# Calculated values of defect formation energy and gap between filled and empty levels for gallium vacancies in crystals that contain nitrogen

This table gives the defect formation energy and gap between filled and empty levels of 7 gallium vacancies in crystals that contain nitrogen. All values were calculated with PBE using SIESTA.

```
crystal	crystal structure	defect	defect formation energy (eV)	gap between filled and empty levels (eV)
Sc3AlGa2N6	C2/m	Ga vacancy, cell of 35 atoms	5.193	0.00
Al2GaN3	Cm	Ga vacancy (site 2 of 2), cell of 35 atoms	7.046	0.23
AlGa5N6	P31m	Ga vacancy (site 2 of 2), cell of 35 atoms	6.974	0.11
GaInN2	P3m1	Ga vacancy, cell of 35 atoms	6.587	0.00
GaIn3N4	P3m1	Ga vacancy, cell of 31 atoms	6.022	0.05
AlGaInN3	Cm	Ga vacancy (site 2 of 2), cell of 35 atoms	7.020	0.10
Ga5InN6	Pm	Ga vacancy (site 2 of 5), cell of 23 atoms	6.623	0.07
```

Crystals with a higher defect formation energy tend to have a larger gap between filled and empty levels as well, although the trend is not without exceptions. This does not hold for the Ga vacancy in GaInN2 and the Ga vacancy in GaIn3N4. Although the defect formation energy of the Ga vacancy in GaInN2 is higher (6.587 eV compared with 6.022 eV), its gap between filled and empty levels of 0.00 eV is smaller than the 0.05 eV of the Ga vacancy in GaIn3N4. The Ga vacancy in Al2GaN3 and the Ga vacancy in AlGa5N6 have nearly the same defect formation energy (7.046 eV and 6.974 eV), but clearly different gaps between filled and empty levels (0.23 eV and 0.11 eV). Of the crystals in the table, 4 contain aluminium. Their mean gap between filled and empty levels is 0.11 eV, while that of the others is 0.04 eV.